# Formation energy and lattice parameter a in a set of crystals of space group Imm2 that contain nitrogen

Below are 6 crystals of space group Imm2 that contain nitrogen. Their formation energy and lattice parameter a come from PBE+D3(BJ) calculations carried out in Quantum ESPRESSO. Unlike the other columns, the mean atomic mass comes directly from the formula, not from the calculations.

```
crystal  mean atomic mass (u)  formation energy (eV/atom)   a (Å)
AlB3N4                     14                     -0.8440  2.6378
B4PN3                      15                     -0.5192  2.6695
B3SbN4                     26                     -0.0364  2.6375
Ga4PN3                     44                     -0.0628  3.4839
AgS2N                      46                      0.4346  2.7966
AgSe2N                     70                      0.5553  2.9340
```

Among these crystals, B3SbN4 has the smallest lattice parameter a, 2.6375 Å, while that of Ga4PN3 is largest, 3.4839 Å. Comparing any two crystals, the one with the larger lattice parameter a usually has the higher mean atomic mass too. For AlB3N4 and B3SbN4, the lattice parameter a is 2.6378 Å and 2.6375 Å, and the mean atomic mass is 14 u and 26 u. Here the crystal with the larger lattice parameter a has the lower mean atomic mass, against the tendency. The 3 crystals that contain boron have a mean lattice parameter a of 2.6483 Å, the others one of 3.0715 Å.